Fermi velocity and density of states near the Fermi level of crystals of the WC type

For 8 crystals of the WC type, the Fermi velocity and density of states near the Fermi level given here were calculated with PW91, using VASP. The structural parameters on which these values rest were obtained in an earlier relaxation with PBEsol. The mean atomic mass is included for reference. It is derived from the composition, not calculated.

```json
[
  {"crystal": "CoCu", "mean Fermi velocity (×10⁵ m/s)": 2.99, "mean atomic mass (u)": 61, "DOS within 0.2 eV of the Fermi level (states/eV per atom)": 1.064},
  {"crystal": "CoPd", "mean Fermi velocity (×10⁵ m/s)": 3.24, "mean atomic mass (u)": 83, "DOS within 0.2 eV of the Fermi level (states/eV per atom)": 1.047},
  {"crystal": "MoP", "mean Fermi velocity (×10⁵ m/s)": 6.27, "mean atomic mass (u)": 63, "DOS within 0.2 eV of the Fermi level (states/eV per atom)": 0.384},
  {"crystal": "FeCo", "mean Fermi velocity (×10⁵ m/s)": 2.49, "mean atomic mass (u)": 57, "DOS within 0.2 eV of the Fermi level (states/eV per atom)": 1.765},
  {"crystal": "MnCo", "mean Fermi velocity (×10⁵ m/s)": 3.17, "mean atomic mass (u)": 57, "DOS within 0.2 eV of the Fermi level (states/eV per atom)": 1.307},
  {"crystal": "CoRh", "mean Fermi velocity (×10⁵ m/s)": 3.26, "mean atomic mass (u)": 81, "DOS within 0.2 eV of the Fermi level (states/eV per atom)": 1.292},
  {"crystal": "CrC", "mean Fermi velocity (×10⁵ m/s)": 3.77, "mean atomic mass (u)": 32, "DOS within 0.2 eV of the Fermi level (states/eV per atom)": 0.325},
  {"crystal": "WP", "mean Fermi velocity (×10⁵ m/s)": 6.89, "mean atomic mass (u)": 107, "DOS within 0.2 eV of the Fermi level (states/eV per atom)": 0.376}
]
```

The density of states near the Fermi level and the Fermi velocity tend to move in opposite directions: where the density of states near the Fermi level is higher, the Fermi velocity is mostly lower. An exception is MoP compared with CrC: its density of states near the Fermi level is higher, 0.384 states/eV per atom against 0.325 states/eV per atom, yet its Fermi velocity, 6.27 ×10⁵ m/s, is higher than the 3.77 ×10⁵ m/s of CrC. Separating the 5 crystals that contain cobalt from the others gives mean Fermi velocity values of 3.03 ×10⁵ m/s and 5.64 ×10⁵ m/s respectively.